Survey of maximum zone-centre phonon frequency without LO shift and density in crystals that contain iron

We ran PBEsol calculations in VASP for 10 crystals that contain iron. The table gives the resulting maximum zone-centre phonon frequency without LO shift and density for each of them.

| crystal | max. phonon at Γ, no LO shift (cm⁻¹) | density (g/cm³) |
|---|---|---|
| FeCoPt (Imm2) | 243 | 13.802 |
| HfCrFe2 (P4/mmm) | 279 | 11.211 |
| FeSiAs (half-Heusler) | 288 | 6.378 |
| FeCoAs2 (Pmn2_1) | 337 | 8.573 |
| Fe3Si (Fm-3m) | 352 | 7.674 |
| FePtSi2 (P2_1) | 387 | 10.351 |
| Al2Fe (I4/mmm) | 471 | 4.875 |
| ScFe3B2 (P6/mmm) | 691 | 6.317 |
| NaSc2FeO6 (R-3) | 700 | 3.848 |
| FeB2 (Pnma) | 945 | 6.087 |

The maximum zone-centre phonon frequency without LO shift spans from 243 cm⁻¹ for FeCoPt up to 945 cm⁻¹ for FeB2. As a rule, though not without exceptions, a crystal with a higher maximum zone-centre phonon frequency without LO shift in this table has a lower density. An exception to this trend shows up with FePtSi2 and FeSiAs. Although FePtSi2 has the higher maximum zone-centre phonon frequency without LO shift of the two (387 cm⁻¹ against 288 cm⁻¹), its density is higher, at 10.351 g/cm³ against 6.378 g/cm³.